### Crystals of space group R3 compared by formation energy, volume per atom and band gap

We calculated the formation energy, volume per atom and band gap of 13 crystals of space group R3 with r2SCAN, using the unnamed code, and list them in the table. Only the mean atomic mass is not a calculated result. It is obtained from the formula.

```
crystal     formation energy (eV/atom)  mean atomic mass (u)  volume per atom (Å³)  band gap (eV)
AlGaIn2Se6                     -0.6695                  80.0                23.361           0.15
WMoN2                          -0.3768                  77.0                10.005           0.00
Ni4PtSi3                       -0.4128                  64.3                11.766           0.00
Co3IrSi4                       -0.4975                  60.2                11.302           0.00
Ge3Sn3P8                        0.1936                  58.7                22.637           0.28
Na2Ta2S3O3                     -1.8368                  55.2                16.311           1.46
Ni4Si3Ge                       -0.2765                  49.0                11.533           0.00
ScIn3O6                        -2.3185                  48.5                12.495           2.78
LiTa2HO6                       -2.5089                  46.6                 9.616           3.89
TiNi4Si3                       -0.4349                  45.9                11.748           0.00
MgZnSn2O6                      -2.0160                  42.3                11.346           2.73
Mg2TiSnO6                      -2.7497                  31.1                10.768           3.73
YAl3O6                         -3.3678                  26.6                 9.599           5.89
```

Crystals with a larger band gap tend to have a lower formation energy. One exception is Ge3Sn3P8, which has a larger band gap than Co3IrSi4 (0.28 eV against 0.00 eV) but a higher formation energy (0.1936 eV/atom against -0.4975 eV/atom). A mean band gap of 3.41 eV belongs to the 6 crystals that contain oxygen, and one of 0.06 eV to all the others.